None of the values below were measured. The band gap and effective electron mass of these 9 crystals of four elements were calculated with PBEsol+D3(BJ) in SIESTA. These values rest on structures that had already been relaxed with a different method, r2SCAN. Of all the numbers in the table, only the mean atomic mass is fixed by the formula instead of calculated.

```
crystal	structure	band gap (eV)	electron mass (mₑ)	mean atomic mass (u)
Al3Ga3In2N8	Pm	1.154	0.2	39
MgZn3Te2Se2	C2	1.525	0.1	79
ZnAlInO4	Imma	2.189	0.3	39
KNaIn2Te4	I422	0.837	0.3	100
K3NaIn4Te8	P422	0.887	0.3	101
Mg3ZnTe2Se2	C2	2.064	0.2	69
AlAgTeS	P1	1.131	0.2	74
MgCdHgSe3	P3m1	0.409	0.1	96
Cs3Bi2AsF18	P-3	2.697	1.6	51
```

Cs3Bi2AsF18 tops the list for band gap with 2.697 eV, while MgCdHgSe3 comes last with 0.409 eV. Where the mean atomic mass is higher, the band gap is mostly smaller. K3NaIn4Te8 and MgCdHgSe3 go against this tendency. K3NaIn4Te8 has the higher mean atomic mass (101 u against 96 u), yet its band gap is larger than that of MgCdHgSe3: 0.887 eV compared with 0.409 eV. A further case is Mg3ZnTe2Se2 set beside Al3Ga3In2N8. Here the higher mean atomic mass belongs to Mg3ZnTe2Se2, 69 u against 39 u, yet Mg3ZnTe2Se2 comes out with a band gap of 2.064 eV, which is larger than the 1.154 eV of Al3Ga3In2N8. Among the 3 crystals that contain zinc, the mean band gap is 1.926 eV. For all the others it is 1.186 eV. Calculations of this kind cannot tell whether all of these crystals can actually be made, and some of them exist only on paper.